For this exercise we take 11 crystals that contain oxygen and tabulate their mean nearest-neighbour distance, density, formation energy and minimum direct gap. Every value was calculated with mBEEF, using VASP.

| crystal | mean nearest-neighbour distance (Å) | density (g/cm³) | formation energy (eV/atom) | minimum direct gap (eV) |
|---|---|---|---|---|
| KNbO3 (R3m) | 2.0361 | 4.470 | -2.796 | 4.255 |
| SiPbO4 (I-4) | 1.6961 | 4.549 | -1.871 | 2.783 |
| ScAgO2 (R-3m) | 2.0873 | 5.429 | -2.530 | 3.282 |
| YAgO2 (R-3m) | 2.1144 | 5.697 | -2.579 | 3.609 |
| Sr2NiPtO6 (P-3m1) | 2.0606 | 6.570 | -1.837 | 1.349 |
| LaYIn2O6 (P4/mmm) | 2.2231 | 6.581 | -2.312 | 1.994 |
| TaNbGa2O8 (P2) | 1.9175 | 7.025 | -2.604 | 3.904 |
| Ba2NiPtO6 (P3m1) | 2.0894 | 7.085 | -1.885 | 1.356 |
| BaSrPb2O6 (Imm2) | 2.2601 | 7.857 | -1.917 | 0.389 |
| TaNbBi2O8 (P2) | 1.9883 | 8.433 | -2.321 | 2.614 |
| RuWO4 (I4_1md) | 1.9237 | 8.843 | -1.750 | 0.770 |

Crystals with a larger minimum direct gap tend, on the whole, to have a lower formation energy. Compare SiPbO4 with LaYIn2O6: SiPbO4 has the larger minimum direct gap, 2.783 eV as against 1.994 eV, and yet its formation energy (-1.871 eV/atom) is higher than that of LaYIn2O6 (-2.312 eV/atom). Of all the crystals listed, KNbO3 has the largest minimum direct gap (4.255 eV) and BaSrPb2O6 the smallest (0.389 eV). Splitting the table, the mean minimum direct gap is 3.591 eV for the 3 crystals that contain niobium and 1.942 eV for the remaining ones.